This table gives defect formation energy and outward shift of the neighbours for 13 oxygen vacancies in crystals that contain oxygen, all values calculated with MACE-MPA-0+D3(BJ) in MACE.

| crystal | crystal structure | defect | defect formation energy (eV) | mean outward shift of neighbours (Å) |
|---|---|---|---|---|
| MgZn2O3 | Cmc2_1 | O vacancy (site 2 of 3), cell of 23 atoms | 5.4 | −0.16 |
| MgZnO2 | R-3m | O vacancy (next to 6 Mg), cell of 31 atoms | 7.4 | 0.01 |
| Li2CuO2 | Immm | O vacancy, cell of 24 atoms | 3.1 | 0.04 |
| Y2Hf2O7 | C2/m | O vacancy (4-fold site), cell of 32 atoms | 6.6 | 0.10 |
| YInO3 | R32 | O vacancy (site 2 of 2), cell of 29 atoms | 4.6 | −0.04 |
| SiGeO4 | Cmmm | O vacancy (next to 1 Ge and 2 Si), cell of 23 atoms | 5.2 | −0.19 |
| LuAl3O6 | Cm | O vacancy (site 3 of 6), cell of 29 atoms | 7.9 | −0.03 |
| YTaO4 | P2/c | O vacancy (4-fold site), cell of 23 atoms | 6.4 | −0.01 |
| Li3AsO4 | Pmn2_1 | O vacancy (site 3 of 3), cell of 31 atoms | 3.6 | −0.23 |
| BAsO4 | I-4 | O vacancy, cell of 29 atoms | 2.7 | 0.45 |
| SiO2 | I-42d | O vacancy, cell of 23 atoms | 5.7 | −0.32 |
| LiNbO2 | P6_3/mmc | O vacancy, cell of 31 atoms | 5.7 | 0.02 |
| GaInO3 | R32 | O vacancy (next to 2 Ga and 2 In), cell of 39 atoms | 4.0 | −0.07 |

Here outward shift of the neighbours gives no clear indication of defect formation energy. The O vacancy in SiO2 has the smallest outward shift of the neighbours (−0.32 Å), and the O vacancy in BAsO4 the largest (0.45 Å).

Each defect is neutral, and its energy assumes that atoms are exchanged with the pure elements.